Product of resistivity and mean free path, basal-plane Drude plasma energy and density of crystals that contain zirconium

A table of 6 crystals that contain zirconium is given below, with the product of resistivity and mean free path, basal-plane Drude plasma energy and density of each. These quantities were computed with r2SCAN, and the unnamed code was used for the calculations.

\begin{tabular}{lrrrr}
\hline
crystal & structure & resistivity × mean free path (×10⁻¹⁶ Ω m²) & basal-plane Drude plasma energy (eV) & density (g/cm³) \\
\hline
Zr2Ti2SiGe & P4mm & 15.3 & 3.789 & 5.767 \\
ZrTiC & R3m & 14.1 & 3.961 & 5.514 \\
ZrVWC2 & R3m & 15.8 & 4.225 & 9.505 \\
ZrHfSiN3 & I4mm & 23.0 & 4.816 & 8.749 \\
ZrTiCN & R3m & 9.9 & 6.051 & 6.115 \\
ZrTaCN & R3m & 9.4 & 7.329 & 10.619 \\
\hline
\end{tabular}

- For ZrTaCN, the density is highest in the table, at 10.619 g/cm³. For ZrTiC, it is lowest, at 5.514 g/cm³.
- It can be seen that basal-plane Drude plasma energy and density mostly rise together: the crystals with a higher basal-plane Drude plasma energy usually have a higher density.
- The trend does not hold everywhere. Compared with ZrVWC2, ZrTiCN has a higher basal-plane Drude plasma energy (6.051 eV against 4.225 eV), but its density is lower (6.115 g/cm³ against 9.505 g/cm³).
- The 3 crystals that contain titanium have a mean density of 5.799 g/cm³. For the others, a mean of 9.624 g/cm³ is found.